Computed mean nearest-neighbour distance, formation energy and density of selected crystals that contain nickel

Calculations with LDA in SIESTA provide the mean nearest-neighbour distance, formation energy and density of the 10 crystals that contain nickel compiled below. The mean atomic mass is not a result of the calculations but follows directly from the chemical formula.

\begin{tabular}{lrrrr}
\hline
crystal & mean nearest-neighbour distance (Å) & formation energy (eV/atom) & mean atomic mass (u) & density (g/cm³) \\
\hline
NiMo (R-3m) & 2.61 & 0.21 & 77.32 & 10.114 \\
NiAgPdSn (P3m1) & 2.48 & 0.13 & 97.92 & 9.423 \\
NiCuAgSn (F-43m) & 2.65 & 0.09 & 87.20 & 10.091 \\
NiCu5Sn2 (Amm2) & 2.53 & -0.02 & 76.73 & 9.716 \\
InNiSn2 (P-6m2) & 2.64 & -0.04 & 102.73 & 7.942 \\
Ni2NCl (P-4m2) & 1.94 & -0.23 & 41.71 & 5.804 \\
ZrNi (Cmcm) & 2.59 & -0.47 & 74.96 & 8.016 \\
FeNiB2 (Pmc2\_1) & 1.94 & -0.47 & 34.04 & 7.506 \\
TiNi2PdSi4 (Pm) & 2.36 & -0.52 & 48.00 & 6.152 \\
Li4Fe3NiO8 (R-3m) & 1.94 & -1.88 & 23.87 & 5.107 \\
\hline
\end{tabular}

In most cases, the density is higher where the formation energy is higher. Ni2NCl and ZrNi run counter to this trend. The formation energy is -0.23 eV/atom for Ni2NCl and -0.47 eV/atom for ZrNi, whereas the density is 5.804 g/cm³ and 8.016 g/cm³, so that the density of Ni2NCl is lower despite its higher formation energy. Averaged over the 4 crystals that contain tin, the formation energy is 0.04 eV/atom. For the remaining crystals, the mean is -0.56 eV/atom. Among the entries, the highest formation energy belongs to NiMo, at 0.21 eV/atom, and the lowest to Li4Fe3NiO8, at -1.88 eV/atom.